### Substitution energy, distance to the site's neighbours and change in volume per atom of point defects in crystals that contain fluorine

For 10 point defects in crystals that contain fluorine I computed substitution energy, distance to the site's neighbours and change in volume per atom at the MACE-MPA-0 level in MACE. The table gives the values.

\begin{tabular}{lrrrrr}
\hline
crystal & crystal structure & defect & substitution energy (eV) & mean distance to neighbours (Å) & change in volume (\%) \\
\hline
CaAlF5 & C2/c & Ge-doped, cell of 28 atoms & 6.1 & 1.9770 & 3.538 \\
MgF2 & Imma & Cu-doped, cell of 24 atoms & 6.3 & 2.0456 & -0.926 \\
LaLuF6 & P2/m & Hf-doped, cell of 32 atoms & 1.4 & 2.1547 & -3.410 \\
NaYF4 & R-3m & Ti-doped, cell of 24 atoms & 3.4 & 2.1661 & -4.415 \\
KNb4O5F & P4/mmm & C-doped, cell of 33 atoms & 4.4 & 2.0803 & 0.763 \\
NaHF2 & R-3m & Pt-doped, cell of 32 atoms & 7.0 & 2.4692 & 0.645 \\
LiAgF2 & I-42d & Cd-doped, cell of 32 atoms & 2.4 & 2.1636 & 3.465 \\
KZnF3 & cubic perovskite & Cu-doped, cell of 40 atoms & 2.5 & 2.0640 & -0.260 \\
NaAuF4 & I4/mcm & Zn-doped, cell of 24 atoms & -2.3 & 1.9383 & 0.149 \\
Mg3Br4F2 & I4/mmm & I-doped, cell of 36 atoms & 0.8 & 2.9014 & 0.965 \\
\hline
\end{tabular}

The change in volume per atom and the substitution energy do not appear to be related in any clear way here. I find the largest change in volume per atom for Ge-doped CaAlF5 (3.538 %) and the smallest for Ti-doped NaYF4 (-4.415 %).

Defect energies are for neutral defects, with atoms exchanged with the pure elements.